## Table of density of states near the Fermi level and outward shift of the neighbours for point defects in crystals that contain carbon

The table below lists the density of states near the Fermi level and outward shift of the neighbours of 9 point defects in crystals that contain carbon, all calculated with PBEsol in the unnamed plane-wave code.

<table>
<tr><th>crystal</th><th>crystal structure</th><th>defect</th><th>DOS within 0.4 eV of the Fermi level (states/eV per atom)</th><th>mean outward shift of neighbours (Å)</th></tr>
<tr><td>TaNbC2</td><td>R-3m</td><td>C vacancy, cell of 27 atoms</td><td>0.359</td><td>0.098</td></tr>
<tr><td>HfTa2NbC4</td><td>C2/m</td><td>Ta vacancy, cell of 31 atoms</td><td>0.253</td><td>0.069</td></tr>
<tr><td>Hf3Ti3C2N4</td><td>Cm</td><td>Hf vacancy (next to 3 C and 3 N), cell of 35 atoms</td><td>0.242</td><td>0.049</td></tr>
<tr><td>TiNbCN</td><td>R3m</td><td>Nb vacancy, cell of 27 atoms</td><td>0.286</td><td>0.036</td></tr>
<tr><td>Hf6Al2CN</td><td>C2/m</td><td>Al vacancy, cell of 29 atoms</td><td>0.602</td><td>-0.027</td></tr>
<tr><td>CrAlMoC</td><td>P6_3mc</td><td>Cr vacancy, cell of 31 atoms</td><td>0.651</td><td>-0.044</td></tr>
<tr><td>Si2GeSnC2</td><td>P3m1</td><td>C vacancy (next to 1 Si), cell of 23 atoms</td><td>0.256</td><td>-0.090</td></tr>
<tr><td>Si9C</td><td>R3m</td><td>Si vacancy (site 8 of 9), cell of 39 atoms</td><td>0.167</td><td>-0.277</td></tr>
<tr><td>Ge2Sn3C</td><td>P3m1</td><td>Ge vacancy (site 2 of 2), cell of 23 atoms</td><td>0.316</td><td>-0.439</td></tr>
</table>

In this table, the density of states near the Fermi level shows no clear dependence on the outward shift of the neighbours.